Poisson's ratio and elastic constant C12 for a set of crystals of space group R-3m that contain sulfur

Below you will find 13 crystals of space group R-3m that contain sulfur with their Poisson's ratio and elastic constant C12, all of them computed with PBE in the unnamed code.

| crystal | Poisson's ratio | C12 (GPa) |
|---|---|---|
| Ge2SeS | 0.197 | 26 |
| KYS2 | 0.235 | 24 |
| ZrSn3S8 | 0.243 | 21 |
| TiSn3S8 | 0.246 | 21 |
| KSbS2 | 0.249 | 20 |
| KBiS2 | 0.250 | 21 |
| Sn2SeS | 0.255 | 27 |
| Pb2SeS | 0.259 | 26 |
| NbSn3S8 | 0.263 | 23 |
| CsS2O6 | 0.293 | 49 |
| Cd2SeS | 0.302 | 47 |
| Ni3SnPbS2 | 0.310 | 53 |
| CdPbS2 | 0.330 | 48 |

The lowest Poisson's ratio belongs to Ge2SeS, at 0.197. The highest belongs to CdPbS2, at 0.330. Crystals with a higher Poisson's ratio mostly have a higher elastic constant C12 as well.

KBiS2 and Ge2SeS go against this. The Poisson's ratio of KBiS2 is higher (0.250 against 0.197), but its elastic constant C12 is lower than that of Ge2SeS (21 GPa against 26 GPa). If you separate the 3 crystals that contain lead from the others, the mean Poisson's ratio comes to 0.300 for them and 0.253 for the rest. The Poisson's ratio rises steadily along the series Ge2SeS 0.197, Sn2SeS 0.255, Pb2SeS 0.259, in which one element descends its group of the periodic table.